# Overview of the calculated band gap, lattice parameter a, formation energy and density of crystals of space group P-42m

The band gap, lattice parameter a, formation energy and density reported here for 9 crystals of space group P-42m are calculated values. They were obtained with GPAW, using WC.

```
crystal	band gap (eV)	a (Å)	formation energy (eV/atom)	density (g/cm³)
GaInB2N4	1.777	4.07	-0.28	5.896
Y2GaInN4	0.442	5.04	-0.80	5.572
In2CdSe4	0.846	5.77	-0.53	5.554
Ga2CdSe4	0.966	5.49	-0.57	5.309
Al2GaInN4	1.837	4.58	-0.80	5.113
YAlGa2N4	1.402	4.71	-0.86	5.037
Sc2GaInN4	1.570	4.83	-0.93	4.950
AlGaB2As4	0.606	5.16	0.00	4.818
AlGaB2P4	0.581	4.91	-0.23	3.199
```

Of the crystals listed, In2CdSe4 has the largest lattice parameter a (5.77 Å) and GaInB2N4 the smallest lattice parameter a (4.07 Å). The lattice parameters a and band gaps in the table are broadly anticorrelated: crystals with a larger lattice parameter a mostly show a smaller band gap. This trend is not followed by In2CdSe4 and Y2GaInN4. For In2CdSe4, the lattice parameter a is 5.77 Å and the band gap is 0.846 eV, while for Y2GaInN4 they are 5.04 Å and 0.442 eV. Thus the lattice parameter a of In2CdSe4 is larger, but its band gap is larger.

Whether every one of these crystals can be synthesised cannot be determined from such calculations, and some are known only as hypothetical structures.